Below are 8 point defects in crystals that contain scandium. Their maximum gap near the Fermi level, outward shift of the neighbours and maximum shift of a host atom come from PBEsol calculations carried out in the unnamed code.

```
crystal,crystal structure,defect,max. gap near the Fermi level (eV),mean outward shift of neighbours (Å),max. shift of a host atom (Å)
ScTaO4,P2/c,"Sc vacancy, cell of 23 atoms",3.84,0.13,0.221
ScGa2InO6,R3,"Sc vacancy, cell of 39 atoms",2.58,0.15,0.209
Y2ScAlO6,R3,"Sc-on-Y antisite (site 2 of 2), cell of 40 atoms",4.49,-0.09,0.157
Sc2AlIn2N5,R3m,"In vacancy (site 2 of 2), cell of 39 atoms",1.86,0.10,0.141
La2LuScO6,Pm,"O vacancy (site 1 of 6), cell of 29 atoms",2.41,0.05,0.097
Sc2Se3,R-3,"Sc vacancy (site 2 of 3), cell of 39 atoms",0.86,0.05,0.074
Sc3AlN4,R-3m,"N vacancy (next to 6 Sc), cell of 31 atoms",0.27,0.06,0.061
Sc3GaN4,P4/mmm,"Ga-on-Sc antisite (site 2 of 2), cell of 32 atoms",0.47,-0.01,0.031
```

The maximum gap near the Fermi level ranges from 0.27 eV for the N vacancy in Sc3AlN4 to 4.49 eV for the Sc-on-Y antisite in Y2ScAlO6. The maximum gap near the Fermi level and the maximum shift of a host atom tend to rise together: a larger maximum gap near the Fermi level usually means a larger maximum shift of a host atom. For the Sc-on-Y antisite in Y2ScAlO6 and the Sc vacancy in ScTaO4, the maximum gap near the Fermi level is 4.49 eV and 3.84 eV, and the maximum shift of a host atom is 0.157 Å and 0.221 Å. Here the crystal with the larger maximum gap near the Fermi level has the smaller maximum shift of a host atom, against the tendency. Of the crystals listed, 4 contain oxygen. Their mean maximum gap near the Fermi level is 3.33 eV, compared with 0.86 eV for the others.